Crystals that contain iron: formation energy and maximum atomic spin moment

For 16 crystals that contain iron, formation energy and maximum atomic spin moment were calculated with r2SCAN, using GPAW 26.7.0. The results are tabulated below. Mean atomic mass is not a calculated result. It follows from the formula.

```
crystal,formation energy (eV/atom),mean atomic mass (u),max. spin moment of an atom (μB)
TaFeO4 (P2_1/c),-2.45,50.13,4.126
Hf2NbFeO8 (Cmm2),-3.05,52.81,4.112
Fe9Ni (P-6m2),0.14,56.13,2.809
Tl3Fe (P4_2/mnm),0.27,167.25,2.874
AlInFe2Co4 (P4/nmm),-0.19,61.15,3.000
InFeO3 (R3c),-1.66,43.73,4.098
AlGaFe2Co4 (P4/nmm),-0.34,55.52,2.917
Fe2Ni9Pt (Cmmm),-0.09,69.58,3.131
LaFe5 (P6/mmm),0.11,69.69,2.782
MnFe7 (Fm-3m),0.12,55.73,3.422
ZnFe5 (Cmmm),0.01,57.43,2.808
Fe5Co2Ni2Pt (P4mm),-0.14,70.96,3.154
Fe5Ni4 (I4/mmm),-0.03,57.11,2.914
CdFe2O4 (I4_1/amd),-1.50,41.16,4.056
Fe2O3 (R-3c),-1.51,31.94,4.135
Mg3FeO4 (Pm-3m),-2.47,24.09,3.553
```

Maximum atomic spin moment is largest for Fe2O3, at 4.135 μB, and smallest for LaFe5, at 2.782 μB. Formation energy and maximum atomic spin moment tend to move in opposite directions: where formation energy is higher, maximum atomic spin moment is usually smaller. MnFe7 and AlGaFe2Co4 go against this tendency. MnFe7 has the higher formation energy (0.12 eV/atom against −0.34 eV/atom), yet its maximum atomic spin moment is larger: 3.422 μB against 2.917 μB. The 6 crystals that contain oxygen have a mean maximum atomic spin moment of 4.013 μB. The others average 2.981 μB.